## Crystals that contain arsenic, with calculated maximum zone-centre phonon frequency without LO shift and Poisson's ratio

For 8 crystals that contain arsenic, the maximum zone-centre phonon frequency without LO shift and Poisson's ratio were calculated with PET-MAD-S 1.6 in UPET and collected in the table below.

| crystal | structure | max. phonon at Γ, no LO shift (cm⁻¹) | Poisson's ratio |
|---|---|---|---|
| Ga2SbAs | P-4m2 | 245.73 | 0.2408 |
| In3As2P | Cmc2_1 | 311.37 | 0.2975 |
| GaAuAsP | Pm | 362.39 | 0.3772 |
| Cd2Ge2AsP3 | C2 | 365.30 | 0.2896 |
| Al4Sb2AsP | P-42m | 371.14 | 0.2610 |
| MgSiAs2 | Pna2_1 | 400.30 | 0.2820 |
| InBSbAs | Pm | 541.99 | 0.3032 |
| AlGaAsN | Pc | 782.98 | 0.2843 |

Sorting the crystals by Poisson's ratio left their values of maximum zone-centre phonon frequency without LO shift without any clear pattern. For Cd2Ge2AsP3 the Poisson's ratio came to 0.2896 and for AlGaAsN to 0.2843, almost the same, yet the maximum zone-centre phonon frequency without LO shift was 365.30 cm⁻¹ for Cd2Ge2AsP3 and 782.98 cm⁻¹ for AlGaAsN. The highest maximum zone-centre phonon frequency without LO shift was calculated for AlGaAsN, at 782.98 cm⁻¹, and the lowest maximum zone-centre phonon frequency without LO shift for Ga2SbAs, at 245.73 cm⁻¹.